Values of maximum atomic spin moments for 11 crystals of space group Pmmm are given below. They were computed with CP2K using PBE. All structures had been relaxed beforehand using PBEsol. Mean atomic mass is derived from the formula, not from the calculations.

| crystal | mean atomic mass (u) | max. spin moment of an atom (μB) |
|---|---|---|
| Al4Co2NiAg | 49.04 | 0.611 |
| Al8Co3Pt5 | 85.50 | 1.055 |
| Nb2VWO8 | 45.72 | 2.117 |
| Mn2Al4CoAu | 59.21 | 2.681 |
| FeNi2Pt | 92.08 | 3.030 |
| MnFe2Ni2Pt3 | 108.66 | 3.616 |
| ZnCrTe2 | 93.14 | 3.977 |
| MnFePd2 | 80.91 | 4.071 |
| MnZnTe2 | 93.88 | 4.351 |
| MnCdTe2 | 105.64 | 4.513 |
| MnHgTe2 | 127.68 | 4.537 |

The largest value of maximum atomic spin moment belongs to MnHgTe2 (4.537 μB), the smallest to Al4Co2NiAg (0.611 μB). Maximum atomic spin moment and mean atomic mass tend to rise together across the table. Mn2Al4CoAu and Al8Co3Pt5 do not follow this tendency. The maximum atomic spin moment of Mn2Al4CoAu is larger (2.681 μB vs. 1.055 μB), yet its mean atomic mass is lower than that of Al8Co3Pt5 (59.21 u vs. 85.50 u). The tendency also fails for MnFePd2 relative to FeNi2Pt. With maximum atomic spin moment values of 4.071 μB and 3.030 μB, MnFePd2 has the larger maximum atomic spin moment, whereas its mean atomic mass of 80.91 u is lower than the value of 92.08 u for FeNi2Pt. The 3 crystals that contain aluminium have a mean maximum atomic spin moment of 1.449 μB. For the others, the mean is 3.776 μB. In the series MnZnTe2 4.351 μB, MnCdTe2 4.513 μB, MnHgTe2 4.537 μB, one element is replaced by the next heavier member of its group, and maximum atomic spin moment rises at each step.